**Films with (100) faces: surface energy and mean nearest-neighbour distance**

The table below lists the surface energy and mean nearest-neighbour distance of 17 films with (100) faces. All values were calculated with SevenNet-0 in SevenNet 0.13.0.

```
crystal,crystal structure,film,surface energy (J/m²),mean nearest-neighbour distance (Å)
BaSi(100),Cmcm,7.6 Å,0.491,2.8988
NbMo(100),Cmmm,9.6 Å,2.713,2.7165
Cd2TeSe(100),Pmn2_1,4.5 Å,0.150,2.6492
Ni3Pt(100),C2/m,8.5 Å,1.710,2.4831
TiSi(100),Pnma,9.8 Å,2.016,2.4595
Al4CuRu(100),P4/nmm,8.3 Å,1.036,2.4552
Al3As2P(100),I-4m2,7.9 Å,0.647,2.3910
CoGe(100),C2/m,17.1 Å,1.528,2.3856
ZrCo2Si2(100),I4/mmm,3.7 Å,2.143,2.3657
LaCuSeO(100),P4/nmm,4.1 Å,0.525,2.3396
Zn2CdSeS2(100),Imm2,4.0 Å,0.266,2.3295
CrP(100),Pnma,5.3 Å,2.013,2.2908
Fe2B(100),I4/mcm,5.0 Å,3.332,2.0822
Si3GeC2(100),C2,15.2 Å,0.899,1.9469
TaAlO4(100),C2/m,17.4 Å,1.361,1.8760
Zr2SiSnO8(100),I-4m2,10.2 Å,0.540,1.8597
MnO2(100),rutile,4.5 Å,0.913,1.8458
```

BaSi(100) had the largest mean nearest-neighbour distance of all the crystals, 2.8988 Å, whereas the mean nearest-neighbour distance of MnO2(100) was the smallest, 1.8458 Å. Within this set of crystals, surface energy and mean nearest-neighbour distance showed no clear connection.